The minimum direct gap and density of crystals that contain zinc

Using VASP 6.6.1 at the PBE level, we calculated the minimum direct gap and density of 13 crystals that contain zinc. The table summarizes the results.

| crystal | structure | minimum direct gap (eV) | density (g/cm³) |
|---|---|---|---|
| Zn4SeS3 | R3m | 1.45 | 4.313 |
| CdZnS2 | Pmc2_1 | 1.43 | 4.368 |
| Mg3Zn2CdO6 | Pm | 1.21 | 4.393 |
| ZnCd3S4 | P3m1 | 1.18 | 4.479 |
| Li2ZnSeO | P4/mmm | 0.38 | 4.486 |
| Zn2SeS | P6_3mc | 1.35 | 4.591 |
| ZnBe5Cd3Hg3S12 | P31m | 0.81 | 4.836 |
| CaZn5O6 | P-4m2 | 1.02 | 4.860 |
| Zn3SeS2 | C222 | 1.01 | 4.878 |
| MgZn7O8 | R3m | 0.78 | 5.118 |
| Zn3Be2Hg3S8 | P3m1 | 0.34 | 5.295 |
| Zn2Cd3HgTe6 | Cm | 0.30 | 5.832 |
| Zn3HgTe4 | R3m | 0.23 | 6.023 |

With 1.45 eV, Zn4SeS3 shows the largest minimum direct gap. Zn3HgTe4 shows the smallest, with 0.23 eV. Crystals with a larger minimum direct gap tend to have a lower density. CaZn5O6 departs from this trend: its minimum direct gap of 1.02 eV exceeds the 0.38 eV of Li2ZnSeO, yet its density of 4.860 g/cm³ is higher than the 4.486 g/cm³ of Li2ZnSeO.